Below are PBEsol results for 12 crystals that contain lithium. The calculations were run in CP2K and give the band gap and volume per atom of each crystal. With PBEsol, calculated band gaps tend to come out smaller than measured band gaps. These calculations say nothing about whether all the crystals can be made. A few of them exist only on paper.

| crystal | band gap (eV) | volume per atom (Å³) |
|---|---|---|
| Li2Al2SiGe (P-4m2) | 0.000 | 17.73 |
| LiAu (CsCl type) | 0.000 | 14.23 |
| K3Li (Fm-3m) | 0.000 | 55.90 |
| LiCdO2 (R-3m) | 0.000 | 10.98 |
| LiAu (I4_1/amd) | 0.000 | 15.60 |
| LiAlSi (half-Heusler) | 0.252 | 17.31 |
| Li3Sb (Fm-3m) | 0.673 | 17.43 |
| LiNbS2 (P6_3/mmc) | 0.692 | 15.60 |
| KLiTe (P4/nmm) | 2.370 | 29.41 |
| Li2Se (antifluorite) | 2.762 | 17.69 |
| Li2Ga2SO3 (Pc) | 2.817 | 12.73 |
| KLiTaNbO6 (C2) | 3.729 | 13.77 |

Of all crystals listed, K3Li has the largest volume per atom (55.90 Å³). LiCdO2 has the smallest volume per atom (10.98 Å³). Band gap and volume per atom show no clear relation in this table. The 3 crystals that contain potassium have a mean volume per atom of 33.03 Å³. For the others, the mean is 15.48 Å³.